What follows is a table of 9 crystals that contain arsenic together with their formation energy, maximum zone-centre phonon frequency without LO shift, minimum optical phonon frequency and density, each value calculated with MACE-MPA-0 in MACE.

| crystal | structure | formation energy (eV/atom) | max. phonon at Γ, no LO shift (cm⁻¹) | min. optical phonon at Γ (cm⁻¹) | density (g/cm³) |
|---|---|---|---|---|---|
| Pt3As2Se2 | I2_13 | -0.16 | 214 | -26 | 11.0 |
| Al4GaBiAs4 | R3m | -0.34 | 345 | 34 | 4.6 |
| Hf3CoRu2As3 | Amm2 | -0.78 | 249 | 43 | 11.9 |
| Mg4ZnCdAs4 | Pm | -0.44 | 256 | 45 | 4.4 |
| InBAsP | Pm | 0.09 | 438 | 52 | 4.9 |
| Al5InAs5P | Cm | -0.45 | 385 | 61 | 3.8 |
| Mg2Sb3AsO12 | Cmm2 | -1.86 | 764 | 107 | 5.6 |
| NiAsP | Pca2_1 | -0.29 | 329 | 114 | 6.1 |
| Ti2AsC | R-3m | -0.87 | 517 | 171 | 5.7 |

For most pairs of crystals in the table, the one whose maximum zone-centre phonon frequency without LO shift is higher also has the higher minimum optical phonon frequency. One exception is InBAsP compared with NiAsP. Although the maximum zone-centre phonon frequency without LO shift of InBAsP is higher, at 438 cm⁻¹ against 329 cm⁻¹, its minimum optical phonon frequency of 52 cm⁻¹ is lower than the 114 cm⁻¹ of NiAsP. The tendency is broken by Al4GaBiAs4 and Mg4ZnCdAs4 as well, since Al4GaBiAs4 has the higher maximum zone-centre phonon frequency without LO shift (345 cm⁻¹ against 256 cm⁻¹) while its minimum optical phonon frequency, 34 cm⁻¹, is lower than the 45 cm⁻¹ of Mg4ZnCdAs4. The highest maximum zone-centre phonon frequency without LO shift in this set belongs to Mg2Sb3AsO12 (764 cm⁻¹), and the lowest maximum zone-centre phonon frequency without LO shift belongs to Pt3As2Se2 (214 cm⁻¹). A negative value among the phonon frequencies below marks an imaginary mode, which tells us that the crystal is not stable in this form.